Calculations with PBEsol in the unnamed plane-wave code gave the elastic constant C12, band gap and elastic constant C44 of 10 crystals that contain oxygen. The table below shows the results.

| crystal | structure | C12 (GPa) | band gap (eV) | C44 (GPa) |
|---|---|---|---|---|
| LaAl2BiO6 | P-3m1 | 150 | 2.132 | 106.3 |
| Mg4SiSnO8 | F-43m | 116 | 3.121 | 94.5 |
| ScTaO4 | I-4m2 | 102 | 2.732 | 32.8 |
| BaCaSn2O6 | P4/mmm | 91 | 1.274 | 72.7 |
| SrSn2PbO6 | P4/mmm | 90 | 1.415 | 81.5 |
| Ba5Ta2Nb2O15 | P-3m1 | 82 | 3.188 | 52.5 |
| GaIrO4 | I4_1md | 65 | 0.000 | 108.2 |
| Ba2RuPbO6 | P4/mmm | 57 | 0.000 | 56.3 |
| Yb3SnO | Pm-3m | 36 | 0.000 | 52.7 |
| Ca4As2O | I4/mmm | 22 | 1.104 | 38.7 |

- Most crystals with a larger band gap also show a higher elastic constant C12.
- Ba5Ta2Nb2O15 and LaAl2BiO6 are an exception. Ba5Ta2Nb2O15 has the larger band gap (3.188 eV against 2.132 eV). Yet its elastic constant C12 is lower, at 82 GPa against 150 GPa.
- The band gap of Ca4As2O, 1.104 eV, is larger than the 0.000 eV of GaIrO4. Even so, the elastic constant C12 of Ca4As2O is lower, at 22 GPa compared with 65 GPa for GaIrO4. This is also an exception.